The following table summarises the minimum direct gap, surface energy, electron affinity and ionisation energy of 7 films with (10-10) faces, each calculated with PBEsol as implemented in the unnamed code.

\begin{tabular}{lrrrrrr}
\hline
crystal & crystal structure & film & minimum direct gap (eV) & surface energy (J/m²) & electron affinity (eV) & ionisation energy (eV) \\
\hline
Sc2InN3(10-10) & P-3m1 & 11.2 Å & 0.40 & 2.9 & 3.41 & 3.740 \\
InAs(10-10) & wurtzite & 14.9 Å & 0.41 & 0.5 & 4.45 & 4.861 \\
AlInCu2O4(10-10) & P-3m1 & 10.6 Å & 0.87 & 0.5 & 4.50 & 4.960 \\
MgZnSe2(10-10) & R-3m & 7.7 Å & 0.42 & 0.7 & 4.64 & 4.963 \\
In6PN5(10-10) & P31m & 16.4 Å & 0.27 & 1.3 & 4.76 & 5.035 \\
CdCN2(10-10) & R-3m & 6.1 Å & 0.59 & 0.7 & 4.70 & 5.293 \\
BaCl2(10-10) & P-62m & 13.8 Å & 4.63 & 0.3 & 2.23 & 6.861 \\
\hline
\end{tabular}

Looking down the table, one sees that the surface energy mostly runs opposite to the minimum direct gap: crystals with a larger minimum direct gap usually have a lower surface energy. A comparison of CdCN2(10-10) with InAs(10-10) runs against this tendency: CdCN2(10-10) has a larger minimum direct gap (0.59 eV against 0.41 eV), and yet its surface energy, 0.7 J/m², is higher than the 0.5 J/m² of InAs(10-10). The 3 crystals that contain nitrogen have a mean surface energy of 1.6 J/m², compared with 0.5 J/m² for the remaining crystals.